The density of states near the Fermi level and work function given below were computed for 12 films with (110) faces that contain magnesium at the PBEsol level, with GPAW 26.7.0 used for all runs.

```
crystal             crystal structure                     film  DOS within 0.2 eV of the Fermi level (states/eV per atom)  work function (eV)
Mg2Al3Ga5Au5(110)                   –  11 Å, Mg at the surface                                                       0.38                4.23
MgZr2Hf2Zn(110)                     –   9 Å, Mg at the surface                                                       1.05                4.17
Mg2ZnPd(110)                   P4/mmm                    6.8 Å                                                       0.34                4.08
MgSc6Al3Cd2(110)                    –   7 Å, Cd at the surface                                                       1.03                3.96
Lu2MgGa(110)                  Heusler                   10.0 Å                                                       0.63                3.94
MgSc6Al3Ag2(110)                    –   7 Å, Ag at the surface                                                       0.87                3.82
LaMg2Ag4Pb(110)                     –  10 Å, Pb at the surface                                                       0.32                3.80
MgBeFe2Ni2Si2(110)                  –   8 Å, Mg at the surface                                                       0.61                3.70
MgZrGaRu(110)                   F-43m                    4.5 Å                                                       1.30                3.66
LiMg(110)                   CsCl type                    9.7 Å                                                       0.50                3.57
LaYMg2Ag4(110)                      –   10 Å, Y at the surface                                                       0.76                3.31
CaLaMg2Ag4(110)                     –  10 Å, Ca at the surface                                                       0.58                2.89
```

Within this table, density of states near the Fermi level cannot be predicted from work function in any evident way. Of all entries, Mg2Al3Ga5Au5(110) has the largest work function, at 4.23 eV, while CaLaMg2Ag4(110) has the smallest work function, at 2.89 eV. Averaged over the 3 crystals that contain lanthanum, the work function comes to 3.33 eV, while the other crystals give a mean of 3.90 eV. A pair with nearly identical work function is MgSc6Al3Cd2(110) and Lu2MgGa(110), at 3.96 eV and 3.94 eV. Their values of density of states near the Fermi level, 1.03 states/eV per atom and 0.63 states/eV per atom, are quite different.